Table of volume per atom, formation energy and band gap: crystals of space group I-4

Below are volume per atom, formation energy and band gap for 20 crystals of space group I-4. The values come from AM05 calculations run in SIESTA.

```
crystal     volume per atom (Å³)  formation energy (eV/atom)  band gap (eV)
Ge5SnPb4                  31.857                        0.21           0.00
In2CuAgSe4                26.586                       -0.37           0.00
Al2CuAgTe4                29.117                       -0.23           1.20
GaCuBTe4                  25.935                        0.05           0.00
ZrHfTiSiS8                18.735                       -1.22           0.48
In2CdTe4                  34.997                       -0.33           0.86
V4Ge5Sn                   17.941                        0.19           0.00
LiAl2AgTe4                30.425                       -0.46           1.89
Al2InAgTe4                30.727                       -0.18           0.00
ZrHfTiSiO8                10.163                       -3.36           3.16
In2CuAgS4                 22.828                       -0.43           0.27
LaScNb2O8                 12.326                       -3.19           3.37
ZnIn2Te4                  33.163                       -0.32           0.94
MgIn2Te4                  35.198                       -0.45           1.16
Ga2CdO4                   14.470                       -1.57           1.77
AlGaAg2S4                 21.209                       -0.64           1.60
Zr2SiGeO8                 10.161                       -2.83           3.91
Si4Ge5Sn                  23.008                        0.03           0.66
LaYNb2O8                  13.060                       -3.28           3.83
ZrHfSiGeO8                10.069                       -2.85           4.13
```

As a rule, where the band gap is larger, the formation energy is lower. The tendency does not always hold. For Al2CuAgTe4, the band gap is larger than for ZrHfTiSiS8 (1.20 eV against 0.48 eV), and still its formation energy is higher (-0.23 eV/atom against -1.22 eV/atom).